For 11 crystals of two elements, the density, mean nearest-neighbour distance, transverse speed of sound and elastic constant C11 were calculated with LDA using GPAW 26.7.0, and the results are given in the table.

| crystal | structure | density (g/cm³) | mean nearest-neighbour distance (Å) | transverse speed of sound (km/s) | C11 (GPa) |
|---|---|---|---|---|---|
| CdSe | zinc blende | 5.890 | 2.60 | 1.7 | 71.57 |
| GaAs | wurtzite | 5.381 | 2.44 | 2.9 | 140.62 |
| PbS | rock salt | 7.990 | 2.92 | 2.1 | 164.74 |
| Al3Rh | P-6m2 | 5.135 | 2.59 | 2.5 | 172.26 |
| Ge3C | P-4m2 | 5.780 | 2.15 | 3.4 | 192.13 |
| ScPt | CsCl type | 11.828 | 2.80 | 1.9 | 200.07 |
| GeS | rock salt | 4.707 | 2.64 | 3.5 | 215.40 |
| AlFe | CsCl type | 6.129 | 2.44 | 4.4 | 302.95 |
| ZrGe | rock salt | 7.048 | 2.68 | 2.8 | 306.36 |
| AlCo | CsCl type | 6.499 | 2.42 | 4.4 | 321.74 |
| ScB2 | P6/mmm | 3.853 | 2.02 | 7.4 | 536.85 |

In most cases, the elastic constant C11 is higher where the transverse speed of sound is higher. Counter to the trend, GaAs shows an elastic constant C11 of 140.62 GPa, which is lower than the 200.07 GPa found for ScPt, even though GaAs has the higher transverse speed of sound (2.9 km/s against 1.9 km/s). The tendency is also broken by Ge3C and ZrGe. The transverse speed of sound of Ge3C (3.4 km/s) is higher than that of ZrGe (2.8 km/s), but the elastic constant C11 of Ge3C (192.13 GPa) is lower than the 306.36 GPa reported for ZrGe.